## Minimum optical phonon frequency, mean nearest-neighbour distance and maximum zone-centre phonon frequency without LO shift for a set of crystals of space group R-3m

This entry collects calculated values of the minimum optical phonon frequency, mean nearest-neighbour distance and maximum zone-centre phonon frequency without LO shift for 11 crystals of space group R-3m. All calculations were carried out in the unnamed code at the PBE level.

| crystal | min. optical phonon at Γ (cm⁻¹) | mean nearest-neighbour distance (Å) | max. phonon at Γ, no LO shift (cm⁻¹) |
|---|---|---|---|
| GeSnN2 | -153.55 | 2.3207 | 440 |
| AlAgTe2 | 48.92 | 2.8889 | 261 |
| Al2CuB6 | 32.73 | 1.9517 | 893 |
| AlNi | 191.61 | 2.5092 | 340 |
| Cr7Mo6 | 90.64 | 2.5124 | 386 |
| KSbS2 | 36.81 | 2.9059 | 246 |
| Cs2IBr | 40.21 | 3.7714 | 68 |
| BaSrO2 | 71.30 | 2.6674 | 391 |
| MgZn3Se4 | -82.18 | 2.6933 | 269 |
| Nb5C2N3 | 90.15 | 2.2062 | 657 |
| InCuO2 | 121.81 | 1.9377 | 626 |

In general, a larger mean nearest-neighbour distance goes together with a lower maximum zone-centre phonon frequency without LO shift in this set, although the relation is not strict. The tendency does not hold for BaSrO2 and AlNi. With a mean nearest-neighbour distance of 2.6674 Å, BaSrO2 exceeds AlNi (2.5092 Å) in this respect, but its maximum zone-centre phonon frequency without LO shift of 391 cm⁻¹ is higher than that of AlNi, which is 340 cm⁻¹. Among the crystals listed, Cs2IBr has the largest mean nearest-neighbour distance, at 3.7714 Å, and InCuO2 the smallest, at 1.9377 Å. The phonon frequencies are listed in the table. By convention, an imaginary frequency is given as a negative number, and any such frequency shows that the structure is unstable in this form.